The table lists the surface energy and ionisation energy of 13 films that contain zirconium, which we calculate with PBEsol in GPAW 26.7.0.

```
crystal,crystal structure,film,surface energy (J/m²),ionisation energy (eV)
ZrO2(001),P4_2/mnm,6.5 Å,1.51,6.500
ZrSiN2F2(010),Fdd2,9.8 Å,0.93,6.160
SrZrO3(100),Pnma,11.6 Å,1.25,5.927
ZrSiO4(100),I-4m2,5.6 Å,0.77,5.908
ZrHfSe4(100),I-4m2,5.3 Å,0.28,5.837
ZrHfO4(010),P2_1/m,5.2 Å,1.85,5.405
BaCaZr2O6(100),Imm2,5.8 Å,0.99,4.969
BaLa2ZrO6(001),P2_1/c,9.0 Å,0.79,4.346
ZrSe2(100),Pca2_1,13.3 Å,0.86,4.103
ZrCoBi(110),half-Heusler,10.9 Å,1.71,4.057
ZrPtGe(110),half-Heusler,8.7 Å,2.11,3.968
ZrPtSi(110),half-Heusler,10.7 Å,2.20,3.893
YZrHCl(11-20),R3m,7.0 Å,0.76,2.928
```

In this table the surface energy and the ionisation energy show no clear relation. The 6 crystals that contain oxygen have a mean ionisation energy of 5.509 eV, and the others have one of 4.421 eV. Close values of the surface energy (0.77 J/m² for ZrSiO4(100), 0.76 J/m² for YZrHCl(11-20)) do not bring close values of the ionisation energy, which are 5.908 eV and 2.928 eV.